What follows are the calculated volume per atom, formation energy and effective electron mass of 14 crystals that contain tantalum. The method was LDA, and the program was GPAW 26.7.0.

| crystal | structure | volume per atom (Å³) | formation energy (eV/atom) | electron mass (mₑ) |
|---|---|---|---|---|
| TaAu3S4 | P-43m | 24.6 | -0.41 | 0.21 |
| TaFeSb | half-Heusler | 16.5 | -0.44 | 0.33 |
| TaCoSi | half-Heusler | 14.1 | -0.74 | 1.45 |
| Ta3Al3N8 | P-6 | 13.5 | -1.28 | 0.82 |
| YTaGe2O6 | Fm-3m | 13.5 | -2.19 | 0.28 |
| ScTaGe2O6 | Fm-3m | 12.3 | -2.30 | 0.28 |
| LaTaSn2O6 | Fm-3m | 15.3 | -2.30 | 0.26 |
| TaAlSiGeO8 | I-4m2 | 9.9 | -2.80 | 0.90 |
| TaAlSi2O8 | I-4m2 | 9.6 | -3.09 | 1.17 |
| YTaSi2O8 | I-4m2 | 10.7 | -3.32 | 1.77 |
| Ba2TaAlO6 | Fm-3m | 12.3 | -3.40 | 0.78 |
| BaSrTaAlO6 | F-43m | 11.9 | -3.43 | 0.76 |
| BaCaScTaO6 | F-43m | 12.9 | -3.50 | 0.52 |
| Sc2TaNbO8 | P2 | 11.1 | -3.54 | 1.89 |

The effective electron mass spans a range from 0.21 mₑ for TaAu3S4 to 1.89 mₑ for Sc2TaNbO8. In most cases, the crystals with the larger volume per atom show the smaller effective electron mass.

Compare TaCoSi with BaSrTaAlO6. The volume per atom is 14.1 Å³ for TaCoSi and 11.9 Å³ for BaSrTaAlO6. The effective electron mass is 1.45 mₑ for TaCoSi and 0.76 mₑ for BaSrTaAlO6. So TaCoSi has the larger volume per atom but the larger effective electron mass. One more pair runs against the pattern, Ta3Al3N8 and ScTaGe2O6. Of the two, Ta3Al3N8 has the larger volume per atom, 13.5 Å³ against 12.3 Å³. Its effective electron mass is still larger, at 0.82 mₑ compared with 0.28 mₑ for ScTaGe2O6.